### Mercury vacancies: calculated defect formation energy and outward shift of the neighbours

The following table reports calculated defect formation energy and outward shift of the neighbours for 12 mercury vacancies, obtained with r2SCAN in VASP.

| crystal | crystal structure | defect | defect formation energy (eV) | mean outward shift of neighbours (Å) |
|---|---|---|---|---|
| MgCdHgTe3 | Imm2 | Hg vacancy, cell of 29 atoms | 2.275 | -0.248 |
| CdHg2Se3 | P3m1 | Hg vacancy (site 1 of 2), cell of 23 atoms | 2.235 | -0.206 |
| HgPbS2 | R3m | Hg vacancy, cell of 27 atoms | 2.214 | 0.076 |
| Hg2SeS | P3m1 | Hg vacancy (next to 1 S and 3 Se), cell of 35 atoms | 2.109 | -0.267 |
| Hg6Te3Se2S | P3m1 | Hg vacancy (site 6 of 6), cell of 35 atoms | 1.656 | -0.161 |
| TiHg4GeSe8 | C2 | Hg vacancy (site 2 of 3), cell of 27 atoms | 1.606 | -0.303 |
| HgTe | wurtzite | Hg vacancy, cell of 35 atoms | 1.525 | -0.256 |
| Na2Li4HgPb | P4/mmm | Hg vacancy, cell of 31 atoms | 1.288 | 0.066 |
| Hg2TeS | P6_3mc | Hg vacancy (next to 1 S and 3 Te), cell of 31 atoms | 1.191 | -0.299 |
| YHg | CsCl type | Hg vacancy, cell of 31 atoms | 0.508 | -0.037 |
| LiHg3 | P6_3/mmc | Hg vacancy, cell of 23 atoms | 0.437 | -0.096 |
| KHg2 | Imma | Hg vacancy, cell of 23 atoms | 0.034 | -0.016 |

We find no evident connection between the outward shift of the neighbours and the defect formation energy for this set of crystals. With a defect formation energy of 2.275 eV, the Hg vacancy in MgCdHgTe3 stands at the upper end of the range, while the Hg vacancy in KHg2, at 0.034 eV, marks the lower end.

All defects considered are neutral, with energies given for atoms exchanged with the pure elements.